Each row holds one of 10 point defects in crystals that contain antimony, together with its change in volume per atom and substitution energy. The values come from PBE+D3(BJ) calculations run in CP2K 2026.2.

\begin{tabular}{lrrrr}
\hline
crystal & crystal structure & defect & change in volume (\%) & substitution energy (eV) \\
\hline
Sb4Te5Se & R-3m & Pb-doped, cell of 30 atoms & 0.307 & -0.2 \\
Bi5Sb3 & R3m & As-doped, cell of 32 atoms & -0.832 & 0.1 \\
Ga3Sb2As & Imm2 & Zn-doped, cell of 30 atoms & -0.615 & 0.4 \\
Ga4BiSb3 & P-4m2 & Si-doped, cell of 32 atoms & 0.275 & 0.8 \\
Al2SbAs & P-4m2 & Ge-doped, cell of 32 atoms & 0.672 & 1.3 \\
In3Sb2P & P3m1 & Cd-doped, cell of 24 atoms & -0.735 & 0.4 \\
Ga3SbAs2 & I-4m2 & Zn-doped, cell of 30 atoms & -0.880 & 0.5 \\
In2BiSbTe6 & Cm & Pb-doped, cell of 30 atoms & 0.423 & 0.3 \\
BiSb3Te5S & R3m & As-doped, cell of 40 atoms & -1.385 & 0.7 \\
Al2GaSb3 & P3m1 & Sn-doped, cell of 24 atoms & 0.175 & 0.8 \\
\hline
\end{tabular}

At the top end of the change in volume per atom range stands Ge-doped Al2SbAs with 0.672 %. The bottom end is As-doped BiSb3Te5S with −1.385 %. Between substitution energy and change in volume per atom there is no evident trend across the listed crystals.